Calculated distance to the site's neighbours and density of states near the Fermi level for point defects in crystals that contain silicon

The table holds calculated distance to the site's neighbours and density of states near the Fermi level. It covers 7 point defects in crystals that contain silicon. The calculations used PBE in the unnamed plane-wave code.

| crystal | crystal structure | defect | mean distance to neighbours (Å) | DOS within 0.4 eV of the Fermi level (states/eV per atom) |
|---|---|---|---|---|
| Si5Ge2SnC4 | P3m1 | 20% Ga | 2.0842 | 0.112 |
| MoSiC2 | P3m1 | 25% Nb | 2.1176 | 0.316 |
| Co2NiSi6 | P-3m1 | 12.5% Mn | 2.3278 | 0.315 |
| NiSi | P2_13 | 12.5% Al | 2.6299 | 0.449 |
| Co3NiSiGe | Pm | 16.7% Pd | 2.6502 | 0.787 |
| Si3Ge4Sn2C | Imm2 | 25% Bi | 2.7187 | 0.193 |
| W2MoSi4Ge2 | Imm2 | Bi-doped, cell of 27 atoms | 2.7876 | 0.218 |

The distance to the site's neighbours does not predict the density of states near the Fermi level here. No clear tendency is visible. The distance to the site's neighbours is largest for Bi-doped W2MoSi4Ge2, 2.7876 Å, and smallest for Si5Ge2SnC4 with 20% Ga, 2.0842 Å. Split the table. The 3 crystals that contain carbon average 2.3068 Å in distance to the site's neighbours. The others average 2.5989 Å. A close distance to the site's neighbours does not imply a close density of states near the Fermi level. For NiSi with 12.5% Al the values are 2.6299 Å and 0.449 states/eV per atom. For Co3NiSiGe with 16.7% Pd they are 2.6502 Å and 0.787 states/eV per atom.